Below you will find 9 crystals of space group P3m1 that contain carbon, each with its lattice parameter a and density. These numbers were calculated, not measured: the method is rev-vdW-DF2, and the program is VASP 6.6.1.

| crystal | a (Å) | density (g/cm³) |
|---|---|---|
| SiGe8C7 | 2.94 | 5.2 |
| GeSn6C5 | 3.65 | 6.5 |
| GePb6C5 | 3.83 | 9.1 |
| Ge3Sn4Pb4C5 | 3.60 | 7.5 |
| TiMoC | 3.00 | 6.9 |
| Si5Ge3PbC3 | 3.17 | 5.2 |
| Si4GeC3 | 3.05 | 3.4 |
| Ge2Pb5C5 | 3.22 | 9.1 |
| Ge2Pb5C3 | 3.72 | 8.6 |

There is a tendency here: a larger lattice parameter a usually goes along with a higher density. Here is one case that does not fit: the lattice parameter a is 3.65 Å for GeSn6C5 and 3.22 Å for Ge2Pb5C5, while the density is 6.5 g/cm³ for GeSn6C5 and 9.1 g/cm³ for Ge2Pb5C5, so GeSn6C5 has the lower density of the two. Of all the crystals in the table, GePb6C5 has the largest lattice parameter a, 3.83 Å, and SiGe8C7 has the smallest, 2.94 Å. We can split the table into two groups: 3 crystals that contain silicon, with a mean lattice parameter a of 3.05 Å, and the rest, with a mean of 3.50 Å.